### Table of band gap and ionisation energy for films with (11-20) faces

The table below lists the band gap and ionisation energy of 6 films with (11-20) faces. All values were calculated with PBEsol+D3 in SIESTA 5.4.2. Before these calculations, the structures had been relaxed with another method, r2SCAN.

| crystal | crystal structure | film | band gap (eV) | ionisation energy (eV) |
|---|---|---|---|---|
| Mg2Cd3Te5(11-20) | R3m | 9.2 Å | 1.93 | 5.55 |
| MgCdAsCl(11-20) | P3m1 | 6.6 Å | 0.67 | 5.01 |
| GaInAs2(11-20) | R3m | 8.3 Å | 1.15 | 4.93 |
| In2AsP(11-20) | R3m | 10.6 Å | 0.94 | 4.98 |
| Zn3Hg2SeS4(11-20) | R3m | 4.0 Å | 2.32 | 5.89 |
| KBrO3(11-20) | R3m | 8.9 Å | 4.14 | 6.48 |

As a rule, crystals with a higher ionisation energy also have a larger band gap, though the tendency is not strict. MgCdAsCl(11-20) and GaInAs2(11-20) show an exception. The ionisation energy is higher for MgCdAsCl(11-20) (5.01 eV, against 4.93 eV for GaInAs2(11-20)), yet the band gap of MgCdAsCl(11-20) is smaller: 0.67 eV against 1.15 eV. The ionisation energy ranges from 4.93 eV for GaInAs2(11-20) to 6.48 eV for KBrO3(11-20). Averaged over the 3 crystals that contain arsenic, the ionisation energy is 4.97 eV, compared with 5.97 eV for the rest.